**Calculated elastic constant C44 and bulk modulus for crystals of space group R32**

Below are 7 crystals of space group R32. For each one, the table gives elastic constant C44 and bulk modulus. The values come from rigid-ion Morse calculations in LAMMPS.

```
crystal        C44 (GPa)  bulk modulus (GPa)
GeO2                  27               50.93
Ca6Ti2ZnCoO12         54              114.67
MnSnO3                76              145.31
CoSnO3                75              153.15
ZnSnO3                74              159.87
ScFeO3               115              221.17
AlFeO3               121              253.18
```

- Elastic constant C44 and bulk modulus tend to go together. Where the elastic constant C44 is higher, the bulk modulus is usually higher too.
- Compare MnSnO3 with ZnSnO3. MnSnO3 has the higher elastic constant C44: 76 GPa against 74 GPa. Its bulk modulus is lower, though: 145.31 GPa against 159.87 GPa.
- The bulk modulus ranges from 50.93 GPa for GeO2 to 253.18 GPa for AlFeO3.